Listed below are the minimum direct gaps of 19 crystals of four elements. The numbers come from calculations with GLLB-SC as the method and GPAW 26.7.0 as the code. Structural relaxation was not part of these runs. It had been done before, with PBE+D3(BJ). The mean atomic mass is given for reference and is obtained from the formula alone.

| crystal | minimum direct gap (eV) | mean atomic mass (u) |
|---|---|---|
| SrZrBr2O2 (P4mm) | 4.814 | 62 |
| Sb2SeSI2 (Pmn2_1) | 2.574 | 101 |
| BiSbSe2Cl2 (P2_1/m) | 2.573 | 93 |
| ZrHfSnS6 (P3m1) | 2.467 | 65 |
| HfTiN2Cl2 (P2_1/m) | 2.286 | 54 |
| AlCuI3Br (Cm) | 2.252 | 92 |
| ZrHfSeS3 (P3m1) | 2.076 | 74 |
| SrPbAsI (Pmm2) | 1.918 | 124 |
| Bi2Te2ICl (P3m1) | 1.850 | 139 |
| WMoSe2S2 (Pm) | 1.773 | 84 |
| CaBiS2F (P4/nmm) | 1.522 | 66 |
| WMoTe2S2 (P3m1) | 1.517 | 100 |
| AuAsP2Se7 (C2) | 1.367 | 81 |
| W3MoSe4S4 (P3m1) | 1.294 | 91 |
| Mo4TeSeS6 (Pm) | 1.292 | 65 |
| ZrHfSe3S (Pm) | 1.155 | 90 |
| InCuP2Se6 (P-31c) | 1.074 | 71 |
| ZrHfSe2S2 (C2/m) | 0.925 | 82 |
| BiAsTeSe2 (R3m) | 0.849 | 114 |

The mean atomic mass and the minimum direct gap show no clear relation in this table. Of all crystals in the table, SrZrBr2O2 has the largest minimum direct gap, at 4.814 eV, and BiAsTeSe2 the smallest, at 0.849 eV.